**The minimum optical phonon frequency, maximum zone-centre phonon frequency without LO shift, density of states near the Fermi level and volume per atom of crystals that contain gallium**

Below are calculated values for 9 crystals that contain gallium. The table gives the minimum optical phonon frequency, maximum zone-centre phonon frequency without LO shift, density of states near the Fermi level and volume per atom, computed with LDA in SIESTA.

\begin{tabular}{lrrrr}
\hline
crystal & min. optical phonon at Γ (cm⁻¹) & max. phonon at Γ, no LO shift (cm⁻¹) & DOS within 0.2 eV of the Fermi level (states/eV per atom) & volume per atom (Å³) \\
\hline
AlGaBi2 (P3m1) & 27.6 & 294 & 0.040 & 31.44 \\
GaInSbP (P3m1) & 35.3 & 313 & 0.164 & 26.67 \\
Al2Ga2SbN3 (Cm) & 63.0 & 869 & 0.165 & 16.30 \\
GaGe2SbTe5 (P3m1) & 30.0 & 178 & 0.266 & 27.25 \\
Ga2Ru (P4/mmm) & 123.7 & 287 & 0.349 & 16.28 \\
GaInPt (half-Heusler) & 143.9 & 170 & 0.381 & 19.21 \\
GaIn3 (Cmmm) & 20.7 & 127 & 0.422 & 23.11 \\
Ga2Ir (P4/mmm) & 102.5 & 251 & 0.432 & 16.94 \\
Mn2GaNiN (P4/mmm) & 99.6 & 698 & 0.588 & 10.25 \\
\hline
\end{tabular}

- Crystals with a higher minimum optical phonon frequency mostly have a smaller volume per atom.
- GaInPt and Mn2GaNiN go against this. GaInPt has a higher minimum optical phonon frequency (143.9 cm⁻¹ against 99.6 cm⁻¹), yet its volume per atom is larger (19.21 Å³ against 10.25 Å³).
- The minimum optical phonon frequency ranges from 20.7 cm⁻¹ for GaIn3 to 143.9 cm⁻¹ for GaInPt.